Computed mean nearest-neighbour distances for a set of crystals of space group P-4m2

Using the chgnet package at the CHGNet 0.3.0 level, we have calculated the mean nearest-neighbour distances of 13 crystals of space group P-4m2. The results are collected in the table below. The mean atomic mass requires no calculation, as it is fixed by the chemical formula.

```
crystal    mean atomic mass (u)  mean nearest-neighbour distance (Å)
GaAlN2                       31                                1.923
TiTaO4                       49                                1.968
Li3Ti8O16                    24                                1.990
TaVO4                        49                                1.995
TaNbV2O8                     42                                2.003
HfSn3O8                      55                                2.062
ZrHfO4                       56                                2.076
Li2FeCoP2                    32                                2.308
GaInP2                       62                                2.427
KNaPbN2                      59                                2.436
GaAlAs2                      62                                2.484
AlInAs2                      73                                2.534
ZnCdTe2                     108                                2.735
```

Across the table, the mean nearest-neighbour distance spans from 1.923 Å in GaAlN2 up to 2.735 Å in ZnCdTe2. In broad terms, the mean nearest-neighbour distance tends to be larger where the mean atomic mass is higher. Comparing TiTaO4 with Li2FeCoP2 illustrates a departure from the trend. With a mean atomic mass of 49 u against 32 u, TiTaO4 might be expected to follow the pattern, yet its mean nearest-neighbour distance of 1.968 Å is smaller than the 2.308 Å found for Li2FeCoP2.